CP2K calculations with PBE+D3 gave the formation energy, band gap and effective electron mass of the 17 crystals of space group C2/m set out in the table.

```
crystal      formation energy (eV/atom)  band gap (eV)  electron mass (mₑ)
Zn3Bi2S2Cl8                      -0.968           2.54               0.740
MgZnCl4                          -1.559           4.30               0.468
NaTlSb2Te4                       -0.380           0.45               0.152
InAuCl4                          -0.762           0.75               0.489
NaTlSb2Se4                       -0.546           0.33               0.194
MgCdCl4                          -1.559           3.78               0.418
Lu2AlGaO6                        -2.927           3.33               0.368
Mg3Bi2S2Cl8                      -1.240           1.85               0.947
CdSnO3                           -1.296           0.39               0.142
La2LuAlO6                        -3.371           3.72               0.842
CaCdCl4                          -1.866           3.64               0.465
NaInCl4                          -1.502           3.03               0.528
CaMgCl4                          -2.201           4.64               0.447
Hg3Bi2S2Cl8                      -0.811           2.77               1.421
ZnSnO3                           -1.464           1.19               0.194
Cd3Bi2S2Cl8                      -0.985           2.58               0.814
NaTlSb2S4                        -0.606           0.40               0.214
```

Of the crystals listed, NaTlSb2Te4 has the highest formation energy, at -0.380 eV/atom, whilst La2LuAlO6 has the lowest, at -3.371 eV/atom. Band gap and formation energy broadly run against each other here: a larger band gap usually comes with a lower formation energy.

It does not hold for Hg3Bi2S2Cl8 against CdSnO3: band gap 2.77 eV against 0.39 eV, but formation energy -0.811 eV/atom against -1.296 eV/atom, so the formation energy of Hg3Bi2S2Cl8 is higher. A further case: MgZnCl4 has a larger band gap than Lu2AlGaO6 (4.30 eV as opposed to 3.33 eV), and yet the formation energy of MgZnCl4, -1.559 eV/atom, is higher than that of Lu2AlGaO6, -2.927 eV/atom. In the series Zn3Bi2S2Cl8 -0.968 eV/atom, Cd3Bi2S2Cl8 -0.985 eV/atom, Hg3Bi2S2Cl8 -0.811 eV/atom, only one element is swapped for the next one down its group, and the formation energy does not move in one direction all the way. MgCdCl4 and La2LuAlO6 have almost the same band gap (3.78 eV and 3.72 eV), yet their values of formation energy differ clearly: -1.559 eV/atom against -3.371 eV/atom.